For 7 films that contain chlorine, the ionisation energy, electron affinity and band gap were computed at the PBE0@PBE level with GPAW 26.7.0. The results are collected in the table. All crystal structures had first been relaxed with PBEsol before the values were calculated.

```
crystal          crystal structure                     film  ionisation energy (eV)  electron affinity (eV)  band gap (eV)
LiAgCl2(001)                     –  11 Å, Li at the surface                    6.83                     2.5           4.28
Rb2K3Cl5(010)                 C2/m                    5.3 Å                    6.96                     0.8           6.20
Ca2BrCl3(11-20)              P-6m2                    7.1 Å                    7.63                     1.4           6.18
KCl(001)                 rock salt                    6.2 Å                    7.67                     0.7           6.95
Na2BrCl(110)                P4/mmm                    8.7 Å                    7.88                     1.3           6.62
K2PtCl6(110)                 Fm-3m                    6.9 Å                    8.50                     4.2           4.27
ZnCl2(100)                  Pna2_1                   12.8 Å                    8.59                     3.1           5.52
```

Where the band gap is larger, the electron affinity is, as a rule, smaller. This tendency is not followed by Na2BrCl(110) and Rb2K3Cl5(010). Although Na2BrCl(110) has the larger band gap (6.62 eV against 6.20 eV), its electron affinity is larger (1.3 eV against 0.8 eV).

The band gap of LiAgCl2(001) (4.28 eV) is nearly the same as that of K2PtCl6(110) (4.27 eV), but the electron affinity differs clearly: 2.5 eV against 4.2 eV. Of all entries, the band gap is largest for KCl(001) (6.95 eV) and smallest for K2PtCl6(110) (4.27 eV).